**Crystals that contain tantalum, with computed formation energy, density and mean nearest-neighbour distance**

The table below lists the formation energy, density and mean nearest-neighbour distance of 20 crystals that contain tantalum, as calculated with r2SCAN in VASP. The mean atomic mass is not a result of the calculations but follows directly from the chemical formula.

| crystal | structure | formation energy (eV/atom) | density (g/cm³) | mean nearest-neighbour distance (Å) | mean atomic mass (u) |
|---|---|---|---|---|---|
| TaNb2Al7Co2 | Cm | −0.23 | 6.278 | 2.634 | 56.1 |
| Zr4Ta2CN5 | P3m1 | −1.26 | 9.223 | 2.274 | 67.4 |
| TiTaSi2 | Pmc2_1 | −0.63 | 7.930 | 2.481 | 71.2 |
| TaNbN2 | P-6 | −1.38 | 10.940 | 2.080 | 75.5 |
| TaMoN2 | P-3m1 | −0.79 | 12.157 | 2.203 | 76.2 |
| MgScTaAs | Pmmn | −0.16 | 6.526 | 2.631 | 81.3 |
| TaCuBr2F | Pmmm | −0.71 | 6.250 | 2.484 | 84.7 |
| Hf4Ta2NbC7 | C2/m | −1.02 | 12.562 | 2.259 | 89.5 |
| ZrTa3Si4 | Cmc2_1 | −0.54 | 9.855 | 2.513 | 93.3 |
| Ta3Nb3As4C2 | P-3m1 | −0.32 | 10.186 | 2.455 | 95.4 |
| TaC | NiAs type | −0.38 | 13.639 | 2.276 | 96.5 |
| Ta3CN2 | R32 | −1.02 | 14.634 | 2.238 | 97.1 |
| Ta6AlSnC4 | P-6m2 | −0.58 | 12.967 | 2.316 | 106.6 |
| Ta2AsP | Cm | −0.82 | 11.722 | 2.546 | 116.9 |
| Ta2Mo5 | I4/mmm | −0.15 | 12.266 | 2.746 | 120.2 |
| TaMo2 | CdI2 type | −0.11 | 12.594 | 2.752 | 124.3 |
| TaRu2 | P6_422 | −0.05 | 13.883 | 2.651 | 127.7 |
| TaRuSb | half-Heusler | −0.46 | 11.486 | 2.666 | 134.6 |
| Ta4CoP | P4/mcc | −0.47 | 14.551 | 2.538 | 135.6 |
| Ta6NiGe2 | P-62m | −0.32 | 14.440 | 2.606 | 143.3 |

As a rule, though not without exceptions, the formation energy is higher for those crystals whose mean nearest-neighbour distance is larger. The trend does not hold for Ta2AsP and TaC: although Ta2AsP has the larger mean nearest-neighbour distance of the two (2.546 Å against 2.276 Å), its formation energy of −0.82 eV/atom is lower than the −0.38 eV/atom of TaC. The same is observed for Ta4CoP relative to Ta3Nb3As4C2: with 2.538 Å against 2.455 Å, the mean nearest-neighbour distance of Ta4CoP is larger, and yet its formation energy is lower, at −0.47 eV/atom compared with −0.32 eV/atom. The highest formation energy in the table is found for TaRu2, at −0.05 eV/atom, and the lowest formation energy for TaNbN2, at −1.38 eV/atom. Averaged over the 4 crystals that contain nitrogen, the formation energy comes to −1.11 eV/atom, against −0.43 eV/atom for the crystals that do not.